The formation energy and volume per atom given here for 12 crystals that contain oxygen are results of SevenNet-l3i5 calculations run in SevenNet.

```
crystal,structure,formation energy (eV/atom),volume per atom (Å³)
SnSe2O6,P2_1/c,-1.04,16.0
GeTeO4,Cmmm,-1.13,12.1
SiSnCO6,P2,-1.60,13.6
ZrHfCO,P3m1,-1.73,12.8
BaCaSn2O6,Pmm2,-2.13,14.2
Ge2OF5,C2/m,-2.18,12.0
TiSnO4,Pmn2_1,-2.31,11.7
LiTaGeO5,C2/c,-2.32,13.0
NaTaO3,R3c,-2.65,12.2
Ba2SrTi3O9,P3m1,-3.11,13.1
Zr2HfTiO8,C222,-3.30,13.9
SrHfO3,cubic perovskite,-3.37,14.2
```

The formation energy ranges from -3.37 eV/atom for SrHfO3 to -1.04 eV/atom for SnSe2O6. Sorting by the volume per atom gives no clear order in the formation energy.